# Films that contain niobium: surface energy, work function, mean nearest-neighbour distance and density of states near the Fermi level

Shown below are 8 films that contain niobium with their surface energy, work function, mean nearest-neighbour distance and density of states near the Fermi level. All values were calculated with PBE using Quantum ESPRESSO 7.5.

```
crystal        crystal structure    film  surface energy (J/m²)  work function (eV)  mean nearest-neighbour distance (Å)  DOS within 0.2 eV of the Fermi level (states/eV per atom)
Nb4AlTe8(001)              F-43m   5.6 Å                   0.27                4.78                               2.7318                                                       0.97
Nb5Sb4(001)                 I4/m   3.6 Å                   1.43                4.23                               2.6878                                                       0.89
NbSiC2(11-20)                R3m   9.6 Å                   1.66                3.95                               1.9161                                                       0.32
NbMo(010)                   Cmmm  18.4 Å                   2.44                4.48                               2.7574                                                       0.79
Nb2CO(11-20)               P-6m2   6.0 Å                   2.45                3.95                               2.1379                                                       0.73
NbW2(010)                   Fmmm   4.5 Å                   2.85                4.54                               2.6377                                                       1.09
Ta5NbC6(010)                C2/m   4.8 Å                   3.44                4.19                               2.1818                                                       0.67
TiNbB2(010)                 Amm2   6.6 Å                   3.52                3.90                               2.0364                                                       0.78
```

The largest work function in the table belongs to Nb4AlTe8(001) (4.78 eV), the smallest to TiNbB2(010) (3.90 eV). The mean nearest-neighbour distance generally follows the work function. A larger work function usually comes with a larger mean nearest-neighbour distance, though not in every case. The trend does not hold everywhere. Compared with NbMo(010), Nb4AlTe8(001) has a larger work function (4.78 eV against 4.48 eV), but its mean nearest-neighbour distance is smaller (2.7318 Å against 2.7574 Å).